The table lists the defect formation energy and gap between filled and empty levels of 12 point defects in crystals that contain magnesium, calculated with PBEsol in VASP 6.6.1.

```
crystal	crystal structure	defect	defect formation energy (eV)	gap between filled and empty levels (eV)
MgS	rock salt	O interstitial, cell of 33 atoms	-0.872	2.658
Mg3ZnO4	Pm-3m	O vacancy (next to 6 Mg), cell of 31 atoms	6.874	1.417
MgCdSe2	I-42d	Cd-on-Mg antisite, cell of 32 atoms	1.323	1.357
MgZnSe2	P3m1	Se-on-Zn antisite, −0.8% biaxial strain in the (0001) plane, cell of 36 atoms	2.910	1.113
Mg2GeSnN4	Pc	Sn vacancy, cell of 31 atoms	8.221	0.139
MgZnTe2	P3m1	Zn vacancy, cell of 35 atoms	2.578	0.000
MgMnTe2	P3m1	Mg vacancy (site 1 of 3), cell of 35 atoms	2.578	0.000
MgTe	wurtzite	Mg vacancy, cell of 35 atoms	2.429	0.000
MgAl2O4	Imma	Mg-on-Al antisite (4-fold site), cell of 28 atoms	3.613	0.000
MgAg2SiS4	I-4	Mg vacancy, cell of 31 atoms	4.288	0.000
MgZn3O4	I-42m	Zn vacancy (site 2 of 2), cell of 31 atoms	5.676	0.000
MgZnSn2O6	R3	Sn vacancy (site 1 of 2), cell of 39 atoms	10.194	0.000
```

Ranked by gap between filled and empty levels, the crystals show no orderly sequence in defect formation energy. The 4 crystals that contain oxygen have a mean defect formation energy of 6.589 eV, the others one of 2.932 eV. Energies are for neutral defects, with the pure elements as the source and sink of exchanged atoms.